# Screening results: density of states near the Fermi level and change in volume per atom for lead-doped crystals

For this screening we calculated the density of states near the Fermi level and change in volume per atom of 10 lead-doped crystals using r2SCAN+rVV10 as implemented in the unnamed plane-wave code, and the results are collected in the table.

\begin{tabular}{lrrrr}
\hline
crystal & crystal structure & defect & DOS within 0.4 eV of the Fermi level (states/eV per atom) & change in volume (\%) \\
\hline
NaTiO2 & R3m & Pb-doped, cell of 28 atoms & 0.33 & 8.37 \\
VO2 & P4\_2/mnm & Pb-doped, cell of 24 atoms & 0.35 & 5.33 \\
TiSe2 & CdI2 type & Pb-doped, cell of 27 atoms & 0.30 & 3.68 \\
AlRu & CsCl type & Pb-doped, cell of 32 atoms & 0.58 & 2.54 \\
Ta2Si & I4/mcm & Pb-doped, cell of 24 atoms & 0.53 & 1.55 \\
TiAl & P4/mmm & Pb-doped, cell of 32 atoms & 0.77 & 1.52 \\
SnO & P4/nmm & Pb-doped, cell of 32 atoms & 0.04 & 1.18 \\
CaAl2 & cubic Laves & Pb-doped, cell of 48 atoms & 0.45 & 1.12 \\
Ag6Au7 & R-3m & Pb-doped, cell of 52 atoms & 0.26 & 0.98 \\
CoSn2 & I4/mcm & Pb-doped, cell of 24 atoms & 0.49 & 0.89 \\
\hline
\end{tabular}

We see no clear connection between the density of states near the Fermi level and the change in volume per atom across these crystals.